## Computed minimum optical phonon frequency and lattice parameter c of some crystals of space group I422

The table below lists the minimum optical phonon frequency and lattice parameter c of 10 crystals of space group I422, as calculated with PBEsol in the unnamed plane-wave code.

| crystal | min. optical phonon at Γ (cm⁻¹) | c (Å) |
|---|---|---|
| KNaAl2Te4 | 48.44 | 6.84 |
| KNaGa2Te4 | 50.31 | 6.84 |
| SrCaO4 | 162.50 | 6.31 |
| In4CuAg | 62.65 | 5.35 |
| Al4CuRu | 149.19 | 5.12 |
| Ga4CuIr | 90.59 | 5.02 |
| Al4CuRh | 143.17 | 4.98 |
| Al4CuIr | 129.63 | 4.96 |
| CuPt4Ir | −31.01 | 4.85 |
| ZnAl4Ni | 137.35 | 4.79 |

Ordering the crystals by lattice parameter c does not bring any evident order to their minimum optical phonon frequency. A similar lattice parameter c does not mean a similar minimum optical phonon frequency. For CuPt4Ir the values are 4.85 Å and −31.01 cm⁻¹, for ZnAl4Ni they are 4.79 Å and 137.35 cm⁻¹. Where the table gives a negative phonon frequency, the frequency is in fact imaginary. This means the structure cannot be stable as it stands.